# Results for crystals that contain gallium: band gap and formation energy

Here you'll find 16 crystals that contain gallium. For each, the band gap and formation energy were calculated with r2SCAN in VASP.

| crystal | band gap (eV) | formation energy (eV/atom) |
|---|---|---|
| GaRe3 (Cmcm) | 0.00 | 0.0718 |
| GaGeSnSb3Te8 (Pm) | 0.00 | -0.0514 |
| Al3Ga3As2PN3 (P31m) | 0.00 | -0.4147 |
| Ga5Sb4As (P4/mmm) | 0.00 | 0.2524 |
| BaGa2Au3 (P-3m1) | 0.00 | -0.5104 |
| Al2GaIn4B3Sb10 (C2) | 0.26 | 0.0707 |
| MgGa2SiAs4 (Ama2) | 0.37 | -0.3845 |
| Ga4In4As7P (Pm) | 0.42 | -0.4039 |
| Ga2CuAuS4 (I-4) | 0.81 | -0.5817 |
| Al4GaB3P8 (Cm) | 1.07 | -0.3728 |
| Ga3As2P (I-4m2) | 1.36 | -0.4700 |
| AlGaAg2S4 (I-42m) | 1.55 | -0.7450 |
| Sc2Al2GaN5 (C2/m) | 1.63 | -1.4434 |
| AlGa2In2P5 (C2) | 1.75 | -0.4828 |
| Sc2GaN3 (P6_3/mmc) | 1.87 | -1.4641 |
| V2GaBiO8 (P-1) | 2.16 | -2.1887 |

On the whole, a higher formation energy goes along with a smaller band gap in this table. Not every pair fits. The formation energy of Al4GaB3P8 is higher than that of BaGa2Au3 (-0.3728 eV/atom against -0.5104 eV/atom), and still the band gap of Al4GaB3P8 is larger (1.07 eV against 0.00 eV).